Densities of states near the Fermi level across crystals that contain oxygen

This table brings together 12 crystals that contain oxygen and reports their densities of states near the Fermi level, which we compute with PBEsol in GPAW. We derive the mean atomic mass from the formula rather than from the calculations.

| crystal | DOS within 0.2 eV of the Fermi level (states/eV per atom) | mean atomic mass (u) |
|---|---|---|
| ZnSnO2 (C2/m) | 0.13 | 54.0 |
| ZrNbSnPbO6 (Imm2) | 0.27 | 60.6 |
| Sc2WN2O2 (P-6m2) | 0.34 | 47.7 |
| CuHgO (Cmme) | 0.36 | 93.4 |
| HfTaPb2O6 (P4/mmm) | 0.36 | 87.0 |
| NbMn2RuO6 (R3) | 0.37 | 40.0 |
| Nb3CO2 (P-3m1) | 0.38 | 53.8 |
| HfNbSn2O6 (Fm-3m) | 0.43 | 60.5 |
| MgFeO2 (P4/mmm) | 0.44 | 28.0 |
| FeSbO3 (R3c) | 0.52 | 45.1 |
| SrRhPbO4 (I4mm) | 0.56 | 66.0 |
| Rh2Pb2O5 (P4/mmm) | 0.76 | 77.8 |

ZnSnO2 has the lowest density of states near the Fermi level of the set and Rh2Pb2O5 the highest, with 0.13 states/eV per atom and 0.76 states/eV per atom. Knowing the mean atomic mass of a crystal here tells little about its density of states near the Fermi level. The 3 crystals that contain tin have a mean density of states near the Fermi level of 0.28 states/eV per atom, the others one of 0.45 states/eV per atom.